Calculated work function and density of states near the Fermi level for films with (10-10) faces

We calculated the work function and density of states near the Fermi level of 9 films with (10-10) faces with PBEsol, using VASP 6.6.1. The results are listed below.

| crystal | crystal structure | film | work function (eV) | DOS within 0.2 eV of the Fermi level (states/eV per atom) |
|---|---|---|---|---|
| Cu(10-10) | hcp | 6.6 Å | 4.7 | 0.4 |
| Zr4PN3(10-10) | – | 11 Å, P at the surface | 4.9 | 0.5 |
| Zr4AsN3(10-10) | – | 11 Å, As at the surface | 4.9 | 0.5 |
| RhPb(10-10) | P6/mmm | 16.4 Å | 4.2 | 0.5 |
| NiTe(10-10) | – | 10 Å, Te at the surface | 4.7 | 0.6 |
| CaLi2(10-10) | – | 11 Å, Ca at the surface | 2.8 | 0.8 |
| Ti2Ta4C3(10-10) | – | 8 Å, Ti at the surface | 3.3 | 0.8 |
| ScTe(10-10) | NiAs type | 3.5 Å | 3.8 | 1.0 |
| YOs2(10-10) | P6_3/mmc | 4.5 Å | 3.2 | 1.4 |

Compared pair by pair, the crystal whose density of states near the Fermi level is higher usually has the smaller work function. The tendency does not hold for Zr4PN3(10-10) and Cu(10-10). Although Zr4PN3(10-10) has a higher density of states near the Fermi level (0.5 states/eV per atom against 0.4 states/eV per atom), its work function of 4.9 eV is larger than the 4.7 eV of Cu(10-10). YOs2(10-10) has the highest density of states near the Fermi level in the table, 1.4 states/eV per atom, and Cu(10-10) has the lowest density of states near the Fermi level, 0.4 states/eV per atom.